**Calculated maximum atomic spin moment, maximum shift of a host atom and defect formation energy for point defects in crystals that contain indium**

Each of the 6 point defects in crystals that contain indium in the table has its maximum atomic spin moment, maximum shift of a host atom and defect formation energy listed, as calculated with PBEsol in Quantum ESPRESSO.

\begin{tabular}{lrrrrr}
\hline
crystal & crystal structure & defect & max. spin moment of an atom (μB) & max. shift of a host atom (Å) & defect formation energy (eV) \\
\hline
GaIn3As2P2 & Amm2 & As-on-In antisite (site 1 of 2), cell of 32 atoms & 0.01 & 0.106 & 1.586 \\
InAlN2 & P3m1 & N interstitial, cell of 37 atoms & 0.21 & 0.723 & 2.894 \\
Al2In2PN3 & Pm & In vacancy (next to 2 N and 2 P), −2.4\% biaxial strain in the (001) plane, cell of 31 atoms & 0.34 & 0.674 & -1.174 \\
ScZnInO4 & R3m & In vacancy, cell of 27 atoms & 0.45 & 0.301 & 8.771 \\
Al2GaInO6 & Cm & Al vacancy (4-fold site), cell of 29 atoms & 0.46 & 0.586 & 12.207 \\
GaInN2 & P3m1 & In vacancy, cell of 35 atoms & 0.51 & 0.197 & 6.229 \\
\hline
\end{tabular}

The defect formation energies do not follow the maximum shifts of a host atom in any recognisable pattern. A mean maximum shift of a host atom of 0.661 Å holds for the 3 crystals that contain aluminium, compared with 0.201 Å for the others. We treat the defects as neutral, with energies for atoms exchanged with the pure elements.